# Results for films that contain chlorine: band gap, electron affinity and ionisation energy

For 13 films that contain chlorine, the table lists band gap, electron affinity and ionisation energy. These are calculated values, obtained with HSE06 in VASP. The crystal structures themselves come from an earlier relaxation with PBEsol.

```
crystal	crystal structure	film	band gap (eV)	electron affinity (eV)	ionisation energy (eV)
NaLiCl2(110)	P4/mmm	8.1 Å	6.5	1.2	7.706
KNa2Cl3(010)	Immm	14.8 Å	6.2	1.2	7.417
Sr2Cl3F(010)	–	13 Å, F at the surface	6.3	1.2	7.497
CsHClF(010)	Ima2	10.3 Å	6.3	1.3	7.629
Li2BrCl(11-20)	P3m1	16.0 Å	6.5	1.6	8.057
Li3ICl2(100)	I4/mmm	7.8 Å	4.2	1.7	5.861
Sr2Ca2H7Cl(010)	–	14 Å, Cl at the surface	4.2	1.9	6.098
Na2AgCl3(001)	–	8 Å, Na at the surface	3.5	2.2	5.667
Cs2Ga2Br3Cl3(110)	Fmm2	7.5 Å	3.7	2.5	6.204
LaCl3(0001)	P6_3/m	4.3 Å	6.6	2.6	9.220
LiInCl2(001)	–	9 Å, Li at the surface	3.2	3.1	6.325
Mg2AsCl(11-20)	R3m	4.4 Å	2.4	3.4	5.802
SiGe3Cl(010)	–	13 Å, H-capped, Cl at the surface	1.0	5.3	6.229
```

- The band gap ranges from 1.0 eV for SiGe3Cl(010) up to 6.6 eV for LaCl3(0001).
- On the whole, crystals with a larger band gap also have a higher ionisation energy, though not without exceptions.
- Li3ICl2(100) has a larger band gap than LiInCl2(001) (4.2 eV against 3.2 eV), but its ionisation energy, 5.861 eV, is lower than that of LiInCl2(001), 6.325 eV.